The lattice parameter a and electronic permittivity in this table come from PBEsol calculations in Quantum ESPRESSO 7.5 and cover 9 crystals of space group F-43m that contain oxygen.

```
crystal	a (Å)	electronic relative permittivity
Mg4SiPbO8	8.45	4.0
BaSrZrHfO6	8.29	4.6
BaSrHfTiO6	8.07	5.3
Mg4SiGeO8	8.18	3.3
TiSnO4	8.60	2.6
BaCaZrHfO6	8.26	4.7
HfTiO4	8.65	2.7
Mg4TiSiO8	8.24	3.5
SiGeO4	7.69	2.2
```

I looked for a link between lattice parameter a and electronic permittivity here and did not find a clear one. The largest lattice parameter a in the table belongs to HfTiO4 (8.65 Å), the smallest to SiGeO4 (7.69 Å).